**Point defects in crystals that contain nickel: calculated outward shift of the neighbours, maximum shift of a host atom and defect formation energy**

Calculations were carried out with UPET at the PET-OMat-S level for 15 point defects in crystals that contain nickel. The outward shift of the neighbours, maximum shift of a host atom and defect formation energy obtained are listed below.

```
crystal,crystal structure,defect,mean outward shift of neighbours (Å),max. shift of a host atom (Å),defect formation energy (eV)
TiNiCu,I4mm,"Cu vacancy, cell of 26 atoms",0.0,0.568,1.374
FeNiSb2S2,Pm,"S vacancy (next to 1 Fe, 2 Ni and 1 Sb), cell of 23 atoms",0.0,0.341,2.119
CoNi3Si8,Pm-3m,"Ni vacancy, cell of 23 atoms",0.0,0.316,2.541
NiPdGe,P4/nmm,"Pd-on-Ge antisite, cell of 24 atoms",0.1,0.250,2.120
NiSe2,Pa-3,"Ni-on-Se antisite, cell of 24 atoms",0.0,0.247,0.852
NiCuSb2,P-3m1,"Sb vacancy, cell of 35 atoms",0.2,0.217,1.414
Fe2CoNi,P4/mmm,"Fe vacancy, cell of 31 atoms",-0.1,0.188,1.345
Zr2Ni,I4/mcm,"Zr-on-Ni antisite, cell of 24 atoms",0.1,0.157,2.555
Al2CoNi,P2_1,"Al-on-Ni antisite, cell of 32 atoms",0.0,0.143,0.586
CoNiSi4,P4/mmm,"Si-on-Co antisite, cell of 24 atoms",0.1,0.131,3.821
Ti2CoNiSi2,Pmn2_1,"Ni-on-Ti antisite (site 2 of 2), cell of 24 atoms",0.0,0.081,1.632
Ti5Ni4P4,I4/m,"Ni-on-P antisite, cell of 26 atoms",0.0,0.055,2.774
FeNi3,I4/mmm,"Ni vacancy (site 1 of 2), cell of 31 atoms",0.0,0.052,1.527
Ni2Pt,CdI2 type,"Ni-on-Pt antisite, cell of 27 atoms",0.0,0.035,0.028
VNi3,I4/mmm,"Ni-on-V antisite, cell of 36 atoms",0.0,0.020,0.020
```

The maximum shift of a host atom ranges from 0.020 Å for the Ni-on-V antisite in VNi3 to 0.568 Å for the Cu vacancy in TiNiCu. From the values obtained, no clear connection between the maximum shift of a host atom and the defect formation energy is found.